Here we give the maximum shift of a host atom, maximum gap near the Fermi level and defect formation energy of 7 lithium interstitials. The values come from PBEsol calculations in Quantum ESPRESSO 7.5.

```
crystal    crystal structure                             defect  max. shift of a host atom (Å)  max. gap near the Fermi level (eV)  defect formation energy (eV)
NaLiNb2O6                 R3  Li interstitial, cell of 41 atoms                          0.421                               2.610                         -0.77
ScGaO3                   R3c  Li interstitial, cell of 41 atoms                          0.362                               3.750                          1.22
Hf2SiGeO8                I-4  Li interstitial, cell of 25 atoms                          0.249                               3.708                          1.60
Si2GeN4                   Cc  Li interstitial, cell of 29 atoms                          0.226                               3.093                          3.43
Ge2SiN4                I-42d  Li interstitial, cell of 29 atoms                          0.225                               2.255                          2.64
Al4SbAs2P                 Pm  Li interstitial, cell of 33 atoms                          0.153                               0.508                          0.13
YHSe                   P-6m2  Li interstitial, cell of 25 atoms                          0.099                               1.387                          0.90
```

Of all crystals here, the Li interstitial in ScGaO3 has the largest maximum gap near the Fermi level. Its value is 3.750 eV. The smallest maximum gap near the Fermi level belongs to the Li interstitial in Al4SbAs2P, with 0.508 eV. Crystals with a larger maximum shift of a host atom mostly have a larger maximum gap near the Fermi level as well. There are exceptions. The Li interstitial in Hf2SiGeO8 and the Li interstitial in NaLiNb2O6 are a counterexample. With 0.421 Å against 0.249 Å, the Li interstitial in NaLiNb2O6 has the larger maximum shift of a host atom. But its maximum gap near the Fermi level is smaller: 2.610 eV, against 3.708 eV for the Li interstitial in Hf2SiGeO8. Split the table in two. The 3 crystals that contain oxygen have a mean maximum gap near the Fermi level of 3.356 eV. The remaining ones average 1.811 eV. These are neutral defects. The energies are given for atoms exchanged with the pure elements.